For 18 point defects in crystals that contain magnesium I computed maximum gap near the Fermi level and distance to the site's neighbours at the PBEsol level in the unnamed code. The table gives the values.

```
crystal,crystal structure,defect,max. gap near the Fermi level (eV),mean distance to neighbours (Å)
MgO,rock salt,12.5% Nb,3.789,2.22
MgInAg2F7,Imma,"Al-doped, cell of 44 atoms",1.235,1.82
La2MgHfO6,P2_1/c,"S-doped, cell of 40 atoms",3.862,2.35
MgAl2O4,spinel,3.12% Se,3.699,2.37
Mg2TiGeO6,R3,"Si-doped, cell of 40 atoms",3.309,1.82
Mg3Zn2HgO6,C2,"Cl-doped, cell of 36 atoms",0.950,2.42
MgZnO2,R3m,25% Al,1.252,1.82
MgSiN2,Pna2_1,6.25% Se,2.547,2.34
MgZn5O6,Cm,"Al-doped, cell of 36 atoms",1.083,1.80
MgZnSn2O6,R3,"Cu-doped, cell of 40 atoms",0.686,2.06
MgZnCd2S4,Pm,"25% Cl, −1.2% biaxial strain in the (001) plane",0.670,2.85
MgGeP2,I-42d,"Cu-doped, cell of 40 atoms",1.008,2.30
MgSiP2,I-42d,"Sb-doped, cell of 64 atoms",1.147,2.54
Mg2ZnSe2S,Cmc2_1,"Te-doped, cell of 48 atoms",2.296,2.71
MgZnSiO4,Imma,"Al-doped, cell of 56 atoms",2.915,1.94
MgPb5Se4S2,C2/m,"Sb-doped, cell of 48 atoms",0.526,2.91
Mg2GeO4,spinel,"P-doped, cell of 56 atoms",1.417,2.13
MgO2,Pa-3,6.25% B,2.188,1.27
```

The distance to the site's neighbours and the maximum gap near the Fermi level do not appear to be related in any clear way here. The distance to the site's neighbours hardly separates Si-doped Mg2TiGeO6 from Al-doped MgZn5O6 (1.82 Å against 1.80 Å). The maximum gap near the Fermi level, however, does: 3.309 eV for Si-doped Mg2TiGeO6, 1.083 eV for Al-doped MgZn5O6. The largest maximum gap near the Fermi level in the table belongs to S-doped La2MgHfO6 (3.862 eV), the smallest to Sb-doped MgPb5Se4S2 (0.526 eV).